This table gives the shortest interatomic distances of 8 crystals of space group P-6m2 as calculated with PBEsol in the unnamed plane-wave code. The mean atomic mass is given for reference and is obtained from the formula alone.

| crystal | shortest distance (Å) | mean atomic mass (u) |
|---|---|---|
| VN | 2.041 | 32.47 |
| Ti2InB2 | 1.764 | 46.43 |
| MoN | 2.166 | 54.98 |
| MoP | 2.438 | 63.46 |
| TaN | 2.216 | 97.48 |
| WC | 2.191 | 97.93 |
| WN | 2.181 | 98.92 |
| TaP | 2.518 | 105.96 |

The largest shortest interatomic distance in this set belongs to TaP (2.518 Å) and the smallest to Ti2InB2 (1.764 Å). In most pairs of crystals, the one with the larger shortest interatomic distance also has the higher mean atomic mass. Compare MoP with WN: although MoP has the larger shortest interatomic distance, 2.438 Å as opposed to 2.181 Å, its mean atomic mass (63.46 u) is lower than that of WN (98.92 u). With a shortest interatomic distance of 2.166 Å for MoN and 2.191 Å for WC, the two crystals are almost alike in this respect, yet their mean atomic mass differs markedly, 54.98 u compared with 97.93 u.